Crystals of three elements: net spin moments per atom

This table gives calculated values of the net spin moments per atom for 11 crystals of three elements. The calculations used PW91 as implemented in GPAW 26.7.0. The calculations start from structures that had already been relaxed with PBEsol. The mean atomic mass follows from the formula alone and does not come from the calculations.

```
crystal            mean atomic mass (u)  net moment per atom (μB)
Mn2Co3Au3 (P-4m2)                   110                     1.486
MnCoBi (Pnma)                       108                     1.452
Fe3Ni5Pt4 (Pmmm)                    103                     1.133
MnSnO3 (R32)                         44                     0.989
MnWO4 (Cmmm)                         50                     0.700
Zn2FeW (P4/mmm)                      93                     0.650
Co3Ru2W (P3m1)                       94                     0.505
TaVCo6 (Cmmm)                        73                     0.498
CrAs2O6 (P-31m)                      33                     0.431
HfVO4 (Cm)                           49                     0.167
LiFeS2 (P-3m1)                       32                     0.000
```

The mean atomic mass generally follows the net spin moment per atom. A larger net spin moment per atom usually comes with a higher mean atomic mass, though not in every case. MnSnO3 and Co3Ru2W go against this tendency. The net spin moment per atom of MnSnO3 is larger (0.989 μB against 0.505 μB), while its mean atomic mass is lower: 44 u against 94 u. Among these crystals, the net spin moment per atom is largest for Mn2Co3Au3 and smallest for LiFeS2, at 1.486 μB and 0.000 μB respectively.